**Calculated density of states near the Fermi level and maximum atomic spin moment, films with (110) faces**

Below are density of states near the Fermi level and maximum atomic spin moment for 11 films with (110) faces. All numbers come from our own r2SCAN calculations in VASP. Before these calculations, another method, PBEsol, relaxes the crystal structures.

| crystal | crystal structure | film | DOS within 0.2 eV of the Fermi level (states/eV per atom) | max. spin moment of an atom (μB) |
|---|---|---|---|---|
| CoNiSi2(110) | Pmm2 | 8.6 Å | 0.465 | 0.61 |
| Co3IrRu(110) | I4mm | 5.5 Å | 1.031 | 1.99 |
| AlFe3(110) | Fm-3m | 8.0 Å | 0.736 | 2.70 |
| Fe(110) | bcc | 7.9 Å | 0.876 | 2.81 |
| Fe2Ni(110) | Cmme | 3.5 Å | 0.645 | 2.96 |
| Mn2AlW(110) | Heusler | 8.3 Å | 0.462 | 3.00 |
| FeRu2Sn(110) | Heusler | 4.3 Å | 1.037 | 3.07 |
| MnFeNi(110) | Pmmm | 8.0 Å | 0.914 | 3.56 |
| Mn2RuSi(110) | F-43m | 8.1 Å | 0.687 | 3.67 |
| Mn2CoGe(110) | F-43m | 8.0 Å | 0.520 | 3.73 |
| EuS(110) | rock salt | 12.1 Å | 1.080 | 6.58 |

The density of states near the Fermi level and the maximum atomic spin moment vary here without any clear connection.